This screening covered 9 crystals of three elements. Their density of states near the Fermi level and mean nearest-neighbour distance were computed with PBE+D4 in VASP 6.6.1 and are collected in the table. Keep in mind that the mean atomic mass is taken from the formula and is not an output of the calculations.

| crystal | structure | mean atomic mass (u) | DOS within 0.2 eV of the Fermi level (states/eV per atom) | mean nearest-neighbour distance (Å) |
|---|---|---|---|---|
| InAuO | Cmme | 109 | 0.08 | 2.137 |
| Ga2PN | P3m1 | 46 | 0.08 | 2.067 |
| CaIn2Si2 | P4mm | 65 | 0.17 | 2.779 |
| Li2AgSb | Heusler | 61 | 0.29 | 2.803 |
| AlBP2 | P-3m1 | 25 | 0.30 | 2.108 |
| Al2GaCu2 | P3m1 | 50 | 0.31 | 2.449 |
| Li2CuSb | Heusler | 50 | 0.32 | 2.709 |
| AlBAs2 | P-3m1 | 47 | 0.34 | 2.171 |
| KLaBi | I4/mmm | 129 | 0.64 | 3.475 |

KLaBi has the largest mean nearest-neighbour distance in the set, at 3.475 Å, while the smallest mean nearest-neighbour distance belongs to Ga2PN, at 2.067 Å. Crystals with a larger mean nearest-neighbour distance tend to have a higher mean atomic mass as well, though not without exceptions. Compare Li2CuSb and InAuO. The mean nearest-neighbour distance of Li2CuSb (2.709 Å) is larger than that of InAuO (2.137 Å), but the mean atomic mass of Li2CuSb (50 u) is lower than that of InAuO (109 u). InAuO and AlBAs2 have nearly the same mean nearest-neighbour distance (2.137 Å and 2.171 Å), but their mean atomic mass differs clearly: 109 u against 47 u.